### Table of density, mean nearest-neighbour distance and formation energy for crystals that contain rhodium

Below you'll find 19 crystals that contain rhodium with their density, mean nearest-neighbour distance and formation energy. These are calculated values. The method was PBEsol, run in the unnamed code. The mean atomic mass column comes straight from the formula, not from any calculation.

```
crystal        structure  mean atomic mass (u)  density (g/cm³)  mean nearest-neighbour distance (Å)  formation energy (eV/atom)
Al3Rh           P6_3/mmc                    46             5.05                                 2.50                      -0.638
Sr4RhSbO8           C2/m                    50             5.92                                 2.12                      -2.244
Ti2Al5Co2Rh5        P4mm                    62             7.86                                 2.54                      -0.871
Ta2Al5Rh          P4/mmm                    75             8.04                                 2.72                      -0.257
Ti4NiRh5          P4/mmm                    76             9.08                                 2.60                      -0.652
LaRh3B2           P6/mmm                    78             9.72                                 2.37                      -0.697
V2CrRh5             Amm2                    84            10.60                                 2.61                      -0.311
Cu2AgRh           P4/mmm                    84            10.65                                 2.58                       0.116
GaRh5P            P4/mmm                    88            10.62                                 2.45                      -0.433
Nb6CoRh            P-4m2                    90             9.19                                 2.60                      -0.175
RhMo3              P-6m2                    98            10.85                                 2.71                       0.146
TaCo2Rh           P4/mmm                   100            13.33                                 2.60                      -0.369
RhRu5                R32                   101            12.62                                 2.63                       0.000
RhRu3              P-6m2                   102            12.61                                 2.62                      -0.010
Rh8Mo             I4/mmm                   102            12.42                                 2.65                      -0.133
Pd7RhMo             Fmm2                   105            12.06                                 2.66                      -0.108
Ag4Rh               I4/m                   107            11.13                                 2.80                       0.160
Ta3Rh         Cu3Au type                   161            16.04                                 2.87                      -0.051
Pt5Rh             P4/mmm                   180            20.20                                 2.73                      -0.009
```

The largest mean nearest-neighbour distance belongs to Ta3Rh, with 2.87 Å. The smallest belongs to Sr4RhSbO8, with 2.12 Å. Crystals with a higher mean atomic mass mostly have a larger mean nearest-neighbour distance as well. It is a tendency, not a strict rule. Compare TaCo2Rh with Ta2Al5Rh. TaCo2Rh has the higher mean atomic mass of the two, 100 u against 75 u. Its mean nearest-neighbour distance is still smaller, 2.60 Å against 2.72 Å.